We start from a table of 10 crystals that contain hafnium. The columns give the density and volume per atom, which were obtained from LDA calculations run in the unnamed code.

```
crystal    structure  density (g/cm³)  volume per atom (Å³)
HfV2     cubic Laves             10.3                 15.14
HfRu       CsCl type             14.4                 16.11
HfO2          P2_1/c             10.5                 11.13
Hf3Si2        P4/mbm             11.5                 17.10
HfSi       CsCl type             10.3                 16.70
Hf3N2           R-3m             14.1                 13.29
HfH2          I4/mmm             12.0                  8.30
HfSi2           Cmcm              8.4                 15.52
Hf2S        P6_3/mmc             11.7                 18.39
HfPd       CsCl type             13.7                 17.27
```

Of all the crystals listed, HfRu has the highest density, 14.4 g/cm³, while HfSi2 has the lowest, 8.4 g/cm³. If we sort the crystals by density, the volume per atom values come out in no recognisable order. Density follows from two numbers: the mean atomic mass and the volume per atom. Dividing the first (in u) by the second (in Å³) and multiplying by 1.6605 gives g/cm³. If we pick out the 3 crystals that contain silicon, their mean density is 10.1 g/cm³, compared with 12.4 g/cm³ for the remaining ones. Compare HfO2 and HfSi. Their density is nearly the same (10.5 g/cm³ and 10.3 g/cm³), but their volume per atom differs clearly: 11.13 Å³ against 16.70 Å³.